For 15 crystals that contain magnesium, the volume per atom and density were calculated with PBE using VASP 6.6.1, and the results are collected below. The mean atomic mass is taken from the formulas. It is not an output of the calculations.

| crystal | volume per atom (Å³) | mean atomic mass (u) | density (g/cm³) |
|---|---|---|---|
| NaMgBr3 (cubic perovskite) | 30.0 | 57 | 3.2 |
| MgCd3Se4 (P3m1) | 29.4 | 85 | 4.8 |
| Mg2Ge3 (I4_132) | 28.8 | 53 | 3.1 |
| Mg5Te3 (P-62m) | 26.1 | 63 | 4.0 |
| MgB2Te4 (P6/mmm) | 24.0 | 79 | 5.5 |
| Mg7Te (P6_3/mmc) | 23.8 | 37 | 2.6 |
| Mg2As (P4_2/nmc) | 23.3 | 41 | 2.9 |
| Mg3Se4 (P-3m1) | 22.7 | 56 | 4.1 |
| Mg3Co2C (P4/mmm) | 21.2 | 34 | 2.6 |
| Mg3S2 (P-3m1) | 21.1 | 27 | 2.2 |
| Mg2S (P-3m1) | 20.9 | 27 | 2.1 |
| Mg8H (I-4m2) | 20.8 | 22 | 1.7 |
| Mg2O (cubic Laves) | 17.5 | 22 | 2.0 |
| Mg3O2 (R-3m) | 12.0 | 21 | 2.9 |
| Mg5CdO6 (P4/mmm) | 10.5 | 27 | 4.4 |

A larger volume per atom mostly goes with a higher mean atomic mass, though not in every case. The trend does not hold for Mg8H and Mg5CdO6, among others: Mg8H has the larger volume per atom of the two (20.8 Å³ against 10.5 Å³) but a lower mean atomic mass (22 u against 27 u). The same kind of exception is seen for NaMgBr3 relative to MgB2Te4. The volume per atom of NaMgBr3 is larger at 30.0 Å³ versus 24.0 Å³, yet its mean atomic mass of 57 u is lower than the 79 u found for MgB2Te4.